Listed below are 7 crystals that contain copper with their density of states near the Fermi level, volume per atom and density, as obtained from r2SCAN+D3(BJ)-ATM calculations in the unnamed code. The mean atomic mass is not a calculated result. It follows from the chemical formula.

| crystal | structure | DOS within 0.2 eV of the Fermi level (states/eV per atom) | mean atomic mass (u) | volume per atom (Å³) | density (g/cm³) |
|---|---|---|---|---|---|
| Cu2Ag3 | P4/nmm | 0.27 | 90.1 | 14.775 | 10.1 |
| CuPd3Sn4 | P-3m1 | 0.34 | 107.2 | 19.478 | 9.1 |
| Cu2AgSn | P-6m2 | 0.39 | 88.4 | 17.509 | 8.4 |
| TiCu | P4/nmm | 0.58 | 55.7 | 13.929 | 6.6 |
| InCuO2 | P3m1 | 0.40 | 52.6 | 13.635 | 6.4 |
| AlCuTe2 | Amm2 | 0.21 | 86.4 | 25.191 | 5.7 |
| Al2Cu | Cmcm | 0.34 | 39.2 | 14.046 | 4.6 |

- The highest density of states near the Fermi level in the table belongs to TiCu (0.58 states/eV per atom), the lowest density of states near the Fermi level to AlCuTe2 (0.21 states/eV per atom).
- A larger volume per atom mostly goes with a lower density of states near the Fermi level in this set.
- Against the trend, CuPd3Sn4, although its volume per atom (19.478 Å³) is larger than that of Cu2Ag3 (14.775 Å³), has a density of states near the Fermi level of 0.34 states/eV per atom, which is higher than the 0.27 states/eV per atom of Cu2Ag3.